# Crystals that contain magnesium: density and maximum zone-centre phonon frequency without LO shift

The table below lists the density and maximum zone-centre phonon frequency without LO shift of 12 crystals that contain magnesium, all calculated with MEAM in LAMMPS.

| crystal | structure | density (g/cm³) | max. phonon at Γ, no LO shift (cm⁻¹) |
|---|---|---|---|
| YMg | CsCl type | 3.5 | 158.75 |
| MgAl7 | R-3m | 2.6 | 322.38 |
| MgAl2 | cubic Laves | 2.3 | 413.01 |
| LiMg | WC type | 1.2 | 228.66 |
| LiMg | CsCl type | 1.3 | 274.82 |
| MgAl4 | C2/m | 2.5 | 290.08 |
| MgAl | R-3m | 2.1 | 292.81 |
| Li4Mg | C2/m | 0.8 | 485.30 |
| Li7Mg | P-6m2 | 0.7 | 259.75 |
| MgAl3 | Cmmm | 2.4 | 330.21 |
| Li2Mg | cubic Laves | 1.0 | 415.16 |
| LiMg7 | P-6m2 | 1.6 | 245.67 |

Looking at the density, the two ends of the range are YMg at 3.5 g/cm³ and Li7Mg at 0.7 g/cm³. The density and the maximum zone-centre phonon frequency without LO shift do not appear to be related in any obvious way here.